Computed band gaps of selected crystals that contain selenium

Calculations with HSE06 in VASP were carried out for 12 crystals that contain selenium, and the resulting band gaps are collected below. The crystal structures had been relaxed beforehand with rVV10. The column of mean atomic mass is derived from the chemical formula alone.

```
crystal     structure  mean atomic mass (u)  band gap (eV)
SeC             P2_13                  45.5            2.4
CdCoSe2         P-4m2                  82.3            1.5
Cr2SiGeSe6         R3                  67.9            1.5
Ge3SnSe3S          Pm                  75.7            1.4
GeSnSe2        Pmc2_1                  87.3            1.2
GeSnSe2        P2_1/m                  87.3            1.1
SnSe             Pnma                  98.8            1.1
HfIn2Se3       P2_1/m                 107.5            0.6
Ge2SeS             Pm                  64.1            0.6
Ge2Sb2Se5       P-3m1                  87.1            0.5
SnTeSe             P1                 108.4            0.0
Sn3Te5Se           R3                 119.2            0.0
```

A higher mean atomic mass mostly goes with a smaller band gap. One departure from this is found for GeSnSe2 (Pmc2_1) compared with Ge2SeS. The mean atomic mass is higher for GeSnSe2 (Pmc2_1) (87.3 u against 64.1 u), but the band gap is larger (1.2 eV against 0.6 eV).